The 10 crystals that contain selenium in the table were treated with PBE in VASP, and their density and volume per atom are given as calculated. The mean atomic mass is independent of the calculations, being determined by the formula.

```
crystal           density (g/cm³)  volume per atom (Å³)  mean atomic mass (u)
Pt2Se (P4/nmm)              13.71                  18.9                   156
InHgSe2 (I4/mcm)             7.22                  27.2                   118
InSe (R3m)                   4.84                  33.2                    97
SnSe2 (P6/mmm)               6.04                  25.4                    92
TiPdSe4 (P-6m2)              5.59                  23.3                    78
GaSe3 (Im-3m)                5.76                  22.1                    77
ZnSe3 (Im-3m)                5.97                  21.0                    76
Zr2AlSe4 (Pmm2)              5.31                  23.5                    75
ZnBe5Se6 (P3m1)              4.39                  18.4                    49
Be4Se3 (C2)                  3.56                  18.2                    39
```

Ordered by density, the crystals fall roughly into the same order of mean atomic mass. One departure from this trend concerns ZnSe3 and InSe. Although the density of ZnSe3 is higher (5.97 g/cm³ versus 4.84 g/cm³), its mean atomic mass is lower (76 u versus 97 u). The volume per atom of InSe is 33.2 Å³, against 21.0 Å³ for ZnSe3. This larger volume more than offsets the heavier atoms of InSe, so InSe is the less dense of the two, density being mean atomic mass over volume per atom. At the top of the density scale stands Pt2Se with 13.71 g/cm³, at the bottom Be4Se3 with 3.56 g/cm³.